**Maximum atomic spin moment and gap between filled and empty levels of point defects in crystals that contain germanium**

For 6 point defects in crystals that contain germanium, the maximum atomic spin moment and gap between filled and empty levels below were calculated with PBE in CP2K. Geometries were relaxed with PBEsol in a preceding step.

| crystal | crystal structure | defect | max. spin moment of an atom (μB) | gap between filled and empty levels (eV) |
|---|---|---|---|---|
| Ge2SnN4 | R3m | Al-doped, cell of 28 atoms | 0.1 | 0.00 |
| Mg4SiGeO8 | P3m1 | Mg vacancy (site 1 of 2), cell of 27 atoms | 0.4 | 0.00 |
| Si2GeN4 | Cc | B-doped, cell of 28 atoms | 0.1 | 0.00 |
| Si3Ge3N8 | R3 | Si vacancy, cell of 27 atoms | 0.8 | 0.11 |
| Si3GeO8 | Cmmm | P-doped, cell of 24 atoms | 0.9 | 1.00 |
| MnTl2GeTe4 | I-42m | Sn-doped, cell of 32 atoms | 4.7 | 0.03 |

Gap between filled and empty levels and maximum atomic spin moment mostly rise together here. The Si vacancy in Si3Ge3N8 runs against this: its gap between filled and empty levels is larger than that of Sn-doped MnTl2GeTe4 (0.11 eV against 0.03 eV), but its maximum atomic spin moment is smaller (0.8 μB against 4.7 μB).